# Crystals of three elements, band gaps

For 11 crystals of three elements I computed the band gaps using r2SCAN+D3(BJ) as implemented in VASP. The values are collected below. Before these calculations I relaxed the structures with r2SCAN. The mean atomic mass is not a result of the calculations. It follows directly from the formula.

| crystal | structure | band gap (eV) | mean atomic mass (u) |
|---|---|---|---|
| CsSbF6 | R-3 | 6.219 | 46.08 |
| NaSbO3 | R-3 | 3.562 | 38.55 |
| Al2AsP | Cm | 1.777 | 39.96 |
| AlGa2As3 | P3m1 | 1.244 | 65.20 |
| SrZn2P2 | P-3m1 | 1.090 | 56.07 |
| CsSnP | P4/nmm | 0.845 | 94.20 |
| CuInS2 | I-42d | 0.387 | 60.62 |
| GeSn3C2 | P6_3mc | 0.000 | 75.46 |
| InAgSn | P3m1 | 0.000 | 113.80 |
| ZnGeAs2 | Ama2 | 0.000 | 71.96 |
| LaAgSb2 | P4/nmm | 0.000 | 122.58 |

Crystals with a higher mean atomic mass mostly have a smaller band gap, though not without exceptions. An exception I find is CsSnP, whose mean atomic mass (94.20 u) is higher than that of ZnGeAs2 (71.96 u) while its band gap (0.845 eV) is larger than that of ZnGeAs2 (0.000 eV). I get a mean band gap of 3.260 eV for the 3 crystals that contain antimony and 0.668 eV for the remaining ones.